## Crystals that contain selenium: mean nearest-neighbour distance, density and maximum zone-centre phonon frequency without LO shift

The table below gives the mean nearest-neighbour distance, density and maximum zone-centre phonon frequency without LO shift of 13 crystals that contain selenium, calculated with HSE06 in the unnamed code. The mean atomic mass is not a calculated result but follows directly from the chemical formula. Calculations of this kind do not show whether all of these crystals can be made, and some exist only on paper.

```
crystal,structure,mean nearest-neighbour distance (Å),density (g/cm³),"max. phonon at Γ, no LO shift (cm⁻¹)",mean atomic mass (u)
Al3InSe4,Pm-3m,2.7784,5.0,184,63.96
In2Se3,C2/m,2.6167,5.6,231,93.31
In2Se3,I4_1md,2.5598,4.4,245,93.31
SnSe2,I-42d,2.5411,4.6,247,92.22
Pd3Se2,R32,2.5285,8.4,220,95.44
AlAuSe2,I-42d,2.4599,6.5,353,95.47
AlGaSe5,I-4,2.4536,4.6,387,70.22
ZnAl2Se4,I-42m,2.4184,4.3,412,62.18
AlGaCu2Se4,I-4,2.4166,5.1,353,67.46
AlCuSe2,I-42d,2.4134,4.7,370,62.12
Al2Cu2SeS3,C2,2.2962,3.8,438,44.53
Li2ZnSiSe2S2,C2,2.2707,3.3,521,41.18
ZnCu2SiSe2S2,C2,2.2535,4.6,496,55.33
```

There is a general tendency for the maximum zone-centre phonon frequency without LO shift to be lower where the mean nearest-neighbour distance is larger, although the pattern is not strict. An exception is In2Se3 (I4_1md) compared with Pd3Se2: although the mean nearest-neighbour distance of In2Se3 (I4_1md) is larger (2.5598 Å against 2.5285 Å), its maximum zone-centre phonon frequency without LO shift is higher (245 cm⁻¹ against 220 cm⁻¹). The highest maximum zone-centre phonon frequency without LO shift in the table belongs to Li2ZnSiSe2S2 (521 cm⁻¹). The lowest maximum zone-centre phonon frequency without LO shift belongs to Al3InSe4 (184 cm⁻¹).